We start with 15 crystals that contain tantalum. Their mean nearest-neighbour distance and density of states near the Fermi level were calculated with rSCAN in GPAW 26.7.0, and the table shows the results. The mean atomic mass, by contrast, is not a result of the calculations. It can be found from the formula.

| crystal | mean nearest-neighbour distance (Å) | DOS within 0.2 eV of the Fermi level (states/eV per atom) | mean atomic mass (u) |
|---|---|---|---|
| TiTaW2 (Heusler) | 2.7689 | 1.1 | 149.12 |
| TaNbW2 (Heusler) | 2.7929 | 0.7 | 160.38 |
| TaMo (CsCl type) | 2.7846 | 0.6 | 138.45 |
| TiTaAlW (P4mm) | 2.7583 | 0.5 | 109.91 |
| TaAl (WC type) | 2.8582 | 0.4 | 103.97 |
| TaWMo2 (Heusler) | 2.7580 | 0.4 | 139.17 |
| TaB2 (P6/mmm) | 1.9992 | 0.3 | 67.52 |
| TaCu2 (P6/mmm) | 2.5012 | 0.3 | 102.68 |
| TaC (rock salt) | 2.2288 | 0.3 | 96.48 |
| Ta3Ga2 (P4/mbm) | 2.5638 | 0.3 | 136.46 |
| HfTaC2 (R-3m) | 2.2563 | 0.3 | 95.87 |
| Hf2TaC3 (I4/mmm) | 2.2548 | 0.2 | 95.66 |
| TaP (WC type) | 2.5320 | 0.1 | 105.96 |
| Ta2AsP (Imm2) | 2.5494 | 0.1 | 116.95 |
| TaN (WC type) | 2.2244 | 0.0 | 97.48 |

The mean nearest-neighbour distance is largest for TaAl (2.8582 Å) and smallest for TaB2 (1.9992 Å). Crystals with a larger mean nearest-neighbour distance tend to have a higher mean atomic mass as well, although the trend is not strict.

TaAl and TaWMo2 are an example that does not fit. Although the mean nearest-neighbour distance of TaAl is larger (2.8582 Å, versus 2.7580 Å for TaWMo2), its mean atomic mass is lower (103.97 u, versus 139.17 u). A similar mean nearest-neighbour distance does not guarantee a similar mean atomic mass. TiTaW2 has 2.7689 Å and TiTaAlW has 2.7583 Å, yet their mean atomic mass values are 149.12 u and 109.91 u.